The table we put together listed the lattice parameter b and lattice parameter a of 7 crystals of the NiAs type, all calculated with PBEsol in VASP.

```
crystal	b (Å)	a (Å)
VO	4.58	2.6497
VS	5.40	3.1193
NiSe	6.32	3.6519
ZrSi	6.39	3.6924
CoTe	6.67	3.8521
NiSb	6.78	3.9136
MnBi	7.32	4.2254
```

Of all the crystals, MnBi had the largest lattice parameter a, 4.2254 Å, and VO had the smallest lattice parameter a, 2.6497 Å. Sorted by lattice parameter a, the crystals came out in exactly the same order as when sorted by lattice parameter b, with no exceptions.